For 10 tin-doped crystals, the maximum gap near the Fermi level and distance to the site's neighbours were calculated with PBE, using VASP 6.6.1, and are listed in the table.

| crystal | crystal structure | defect | max. gap near the Fermi level (eV) | mean distance to neighbours (Å) |
|---|---|---|---|---|
| ScBiSb2Te3Se3 | – | Sn-doped, sheet, cell of 20 atoms | 0.673 | 3.033 |
| InAlSb2 | R3m | Sn-doped, cell of 28 atoms | 0.222 | 2.727 |
| AlInP2 | Cm | Sn-doped, cell of 32 atoms | 1.053 | 2.588 |
| Cs2GeCl6 | Fm-3m | Sn-doped, cell of 36 atoms | 2.780 | 2.478 |
| Sc3In2N5 | C2/m | Sn-doped, cell of 30 atoms | 1.476 | 2.270 |
| ZnAl2O4 | spinel | Sn-doped, cell of 28 atoms | 2.681 | 2.174 |
| Al3Ga2InN6 | P3m1 | Sn-doped, cell of 36 atoms | 0.569 | 2.110 |
| Ga3AlN4 | Pmc2_1 | Sn-doped, cell of 32 atoms | 1.655 | 2.108 |
| Ti3MnO8 | P6_3mc | Sn-doped, cell of 24 atoms | 1.704 | 2.086 |
| Na3CoO3 | I-43m | Sn-doped, cell of 28 atoms | 0.611 | 2.023 |

- The maximum gap near the Fermi level is largest for Sn-doped Cs2GeCl6 and smallest for Sn-doped InAlSb2, with values of 2.780 eV and 0.222 eV.
- No clear trend links the distance to the site's neighbours to the maximum gap near the Fermi level in the data shown.
- Compare Sn-doped Al3Ga2InN6 (distance to the site's neighbours 2.110 Å, maximum gap near the Fermi level 0.569 eV) with Sn-doped Ga3AlN4 (distance to the site's neighbours 2.108 Å, maximum gap near the Fermi level 1.655 eV): the first property is nearly equal, the second is not.
- The mean maximum gap near the Fermi level is 0.830 eV among the 4 crystals that contain indium and 1.684 eV among those that do not.